**Crystals of the CsCl type: calculated volume per atom and Young's modulus**

For 16 crystals of the CsCl type, the volume per atom and Young's modulus were calculated with r2SCAN using VASP, and the results are given below.

```
crystal  volume per atom (Å³)  Young's modulus (GPa)
KI                      39.55                   18.6
KBr                     31.40                   25.9
SnTe                    29.36                   25.9
NiGe                    12.66                   29.1
BaHg                    35.90                   37.4
SrHg                    31.25                   44.2
CaIn                    28.40                   60.0
YMg                     27.69                   68.1
ScGa                    18.67                   95.5
YAl                     23.35                   98.4
HfPt                    18.13                  102.6
CuPd                    13.28                  140.2
TaNb                    18.02                  142.2
NbW                     16.85                  196.8
CoSi                    10.54                  228.7
TaCo                    14.50                  258.2
```

Of all entries, TaCo has the highest Young's modulus, 258.2 GPa, and KI the lowest, 18.6 GPa. Most crystals with a higher Young's modulus show a smaller volume per atom, although the pattern is not strict. YAl has a higher Young's modulus than NiGe (98.4 GPa against 29.1 GPa), yet its volume per atom is larger: 23.35 Å³ against 12.66 Å³.